**Crystals with the zinc-blende structure: lattice parameter a, density and minimum direct gap**

This entry covers 10 crystals with the zinc-blende structure. Their lattice parameter a, density and minimum direct gap come from LAK calculations run in VASP. The column for the mean atomic mass is taken from the formula rather than from the calculations.

| crystal | mean atomic mass (u) | a (Å) | density (g/cm³) | minimum direct gap (eV) |
|---|---|---|---|---|
| BP | 20.9 | 4.5544 | 2.938 | 3.8 |
| AlAs | 51.0 | 5.7324 | 3.593 | 2.9 |
| TiGe | 60.2 | 5.9455 | 3.808 | 0.6 |
| CdO | 64.2 | 5.1630 | 6.197 | 0.2 |
| BeTe | 68.3 | 5.7192 | 4.851 | 4.1 |
| ZnSe | 72.2 | 5.7498 | 5.044 | 2.1 |
| MgTe | 76.0 | 6.5190 | 3.642 | 3.2 |
| ZnTe | 96.5 | 6.2294 | 5.302 | 1.7 |
| YSb | 105.3 | 7.0488 | 3.995 | 1.9 |
| CdTe | 120.0 | 6.6928 | 5.318 | 1.1 |

As a rule, the lattice parameter a and the mean atomic mass go up together here, though not in every case. AlAs and CdO go against this: AlAs has a lattice parameter a of 5.7324 Å and CdO one of 5.1630 Å, but the mean atomic mass is 51.0 u for AlAs and 64.2 u for CdO, so that of AlAs is lower. The largest lattice parameter a belongs to YSb, and the smallest to BP.